Distance to the site's neighbours and change in volume per atom in point defects in crystals that contain oxygen

The table lists the calculated distance to the site's neighbours and change in volume per atom of 9 point defects in crystals that contain oxygen, obtained with MACE-MPA-0 in MACE.

\begin{tabular}{lrrrr}
\hline
crystal & crystal structure & defect & mean distance to neighbours (Å) & change in volume (\%) \\
\hline
SnSiO4 & C222\_1 & Nb-doped, cell of 24 atoms & 1.875 & 9.045 \\
BaSc2Se4O12 & P-1 & Fe-doped, cell of 38 atoms & 1.844 & -0.891 \\
SrTiO3 & cubic perovskite & V-doped, cell of 40 atoms & 1.953 & -0.303 \\
CrBO3 & R-3c & Sn-doped, cell of 40 atoms & 2.088 & 2.264 \\
TiSi2SnO8 & Immm & Sb-doped, cell of 36 atoms & 2.007 & 4.012 \\
YAl3O6 & R3 & Hf-doped, cell of 40 atoms & 2.046 & -0.148 \\
Ti3SnO8 & Immm & 12.5\% N & 2.007 & 2.820 \\
Ba2CaMoO6 & I4/m & La-doped, cell of 30 atoms & 2.944 & -0.567 \\
Cr2O3 & R-3c & Sn-doped, cell of 40 atoms & 2.090 & 1.847 \\
\hline
\end{tabular}

The distance to the site's neighbours of these crystals shows no clear dependence on their change in volume per atom. La-doped Ba2CaMoO6 has the largest distance to the site's neighbours in the table, at 2.944 Å, and Fe-doped BaSc2Se4O12 the smallest, at 1.844 Å.